The table below holds 8 crystals of space group I4/mcm that contain indium. Its columns give the density, formation energy and lattice parameter a. The values come from calculations with SevenNet-0 in SevenNet 0.13.0. Unlike the other columns, the mean atomic mass is not computed. It is taken from the formula.

```
crystal  density (g/cm³)  mean atomic mass (u)  formation energy (eV/atom)   a (Å)
InTe                5.93                121.21                      -0.319  8.6126
Na2In               2.75                 53.60                      -0.089  7.9040
In2Ag               7.93                112.50                      -0.045  6.9819
In2Cu               7.95                 97.73                       0.001  6.6859
In2Ni               8.17                 96.11                      -0.155  6.4233
In2Co               8.35                 96.19                      -0.013  6.4006
GaInO3              6.78                 46.51                      -1.486  5.5875
AlInO3              6.03                 37.96                      -2.122  5.4027
```

The lattice parameter a and the mean atomic mass tend to go together. A larger lattice parameter a mostly comes with a higher mean atomic mass. Na2In and In2Cu do not fit the tendency. Na2In has a larger lattice parameter a (7.9040 Å, against 6.6859 Å for In2Cu). Its mean atomic mass is lower all the same (53.60 u, against 97.73 u). Of all crystals in the table, InTe has the largest lattice parameter a, at 8.6126 Å. The smallest lattice parameter a belongs to AlInO3, at 5.4027 Å.